## Outward shift of the neighbours, maximum shift of a host atom and defect formation energy for point defects in crystals that contain boron: calculated values

Listed below are 11 point defects in crystals that contain boron with their outward shift of the neighbours, maximum shift of a host atom and defect formation energy. All values were calculated with SevenNet-l3i5 in SevenNet 0.13.0.

| crystal | crystal structure | defect | mean outward shift of neighbours (Å) | max. shift of a host atom (Å) | defect formation energy (eV) |
|---|---|---|---|---|---|
| NaMgBO3 | C2/c | O vacancy (5-fold site), cell of 35 atoms | -0.16 | 0.2 | 6.210 |
| Ni2B | I4/mcm | Ni vacancy, cell of 23 atoms | -0.03 | 0.1 | 0.827 |
| AlGaBAs3 | P3m1 | Al-on-Ga antisite, cell of 24 atoms | 0.00 | 0.0 | -0.344 |
| Cr3MoB4 | Amm2 | Cr vacancy (site 2 of 2), cell of 23 atoms | 0.00 | 0.0 | 2.485 |
| LuYB4C4 | P4/m | Y-on-Lu antisite, cell of 40 atoms | 0.02 | 0.0 | -0.089 |
| AlB4PN4 | R3m | N vacancy (site 1 of 4), cell of 39 atoms | 0.06 | 0.1 | 3.064 |
| BaB6 | R-3m | B vacancy, +3% biaxial strain in the (111) plane, cell of 27 atoms | 0.12 | 0.2 | 2.142 |
| AlBN2 | Cm | N vacancy (site 3 of 4), −0.5% biaxial strain in the (001) plane, cell of 31 atoms | 0.13 | 0.7 | 5.261 |
| La4B2N5 | C2/m | La vacancy (10-fold site), cell of 32 atoms | 0.14 | 0.3 | 3.575 |
| BP | wurtzite | P-on-B antisite, cell of 36 atoms | 0.19 | 0.2 | 0.106 |
| LiSiBO4 | I-4 | Si vacancy, cell of 34 atoms | 0.28 | 0.3 | 14.399 |

The defect formation energy ranges from -0.344 eV for the Al-on-Ga antisite in AlGaBAs3 to 14.399 eV for the Si vacancy in LiSiBO4. The maximum shift of a host atom and the defect formation energy broadly rise together: the crystals with a larger maximum shift of a host atom mostly have a higher defect formation energy.

Against this tendency, the P-on-B antisite in BP has a larger maximum shift of a host atom than the Cr vacancy in Cr3MoB4 (0.2 Å against 0.0 Å) and still a lower defect formation energy (0.106 eV against 2.485 eV). A further exception is found for the B vacancy in BaB6 and the N vacancy in AlB4PN4: the B vacancy in BaB6 has the larger maximum shift of a host atom (0.2 Å against 0.1 Å), yet its defect formation energy is lower than that of the N vacancy in AlB4PN4 (2.142 eV against 3.064 eV). The defects are taken as neutral, and their energies refer to atoms exchanged with the pure elements.